### Band gap, volume per atom and density of crystals of space group P4_2/mnm that contain oxygen

This table holds calculated values of the band gap, volume per atom and density for 6 crystals of space group P4_2/mnm that contain oxygen. The calculations were done in VASP at the PBE+U level. We should keep in mind that the mean atomic mass comes from the formula alone, not from the calculations.

| crystal | band gap (eV) | volume per atom (Å³) | density (g/cm³) | mean atomic mass (u) |
|---|---|---|---|---|
| NbO2 | 0.000 | 12.257 | 5.6 | 41.63 |
| WO2 | 0.000 | 11.303 | 10.6 | 71.95 |
| VO2 | 0.000 | 10.227 | 4.5 | 27.65 |
| GeO2 | 1.216 | 9.741 | 5.9 | 34.88 |
| HfO2 | 3.900 | 12.677 | 9.2 | 70.16 |
| SiO2 | 5.037 | 8.033 | 4.1 | 20.03 |

There is a general tendency for the mean atomic mass to be higher in crystals whose volume per atom is larger. Compare NbO2 with WO2. Although the volume per atom of NbO2 (12.257 Å³) is larger than that of WO2 (11.303 Å³), the mean atomic mass of NbO2 (41.63 u) is lower than that of WO2 (71.95 u). For the volume per atom, the two extremes are HfO2, at 12.677 Å³, and SiO2, at 8.033 Å³.